Crystals of space group Pm and their mean nearest-neighbour distance, effective hole mass and effective electron mass

All entries are calculated values: the mean nearest-neighbour distance, effective hole mass and effective electron mass of 8 crystals of space group Pm, computed with rev-vdW-DF2 using VASP.

| crystal | mean nearest-neighbour distance (Å) | hole mass (mₑ) | electron mass (mₑ) |
|---|---|---|---|
| Sn8TeSe5S2 | 2.76 | 0.422 | 0.19 |
| Mo4Te5S3 | 2.54 | 1.829 | 0.59 |
| BaPb3O4 | 2.29 | 0.926 | 0.39 |
| PtSnSe2S2 | 2.49 | 0.342 | 0.49 |
| InSbSe | 2.73 | 0.568 | 0.49 |
| SiAs2TeO8 | 1.74 | 0.757 | 0.85 |
| Ge3SnTe2Se2 | 2.71 | 0.433 | 0.19 |
| Ge4Sn4Te2Se5S | 2.67 | 0.404 | 0.27 |

A larger mean nearest-neighbour distance is, for most entries, accompanied by a smaller effective electron mass. Mo4Te5S3 and BaPb3O4 run counter to this tendency. With 2.54 Å, Mo4Te5S3 has a larger mean nearest-neighbour distance than BaPb3O4 with 2.29 Å, but a larger effective electron mass: 0.59 mₑ compared with 0.39 mₑ.

The tendency is also not followed by InSbSe relative to Ge4Sn4Te2Se5S. The mean nearest-neighbour distance is larger for InSbSe (2.73 Å) than for Ge4Sn4Te2Se5S (2.67 Å), whereas the effective electron mass is larger for InSbSe (0.49 mₑ) than for Ge4Sn4Te2Se5S (0.27 mₑ). No crystal in the table exceeds the mean nearest-neighbour distance of Sn8TeSe5S2 (2.76 Å), and none falls below that of SiAs2TeO8 (1.74 Å).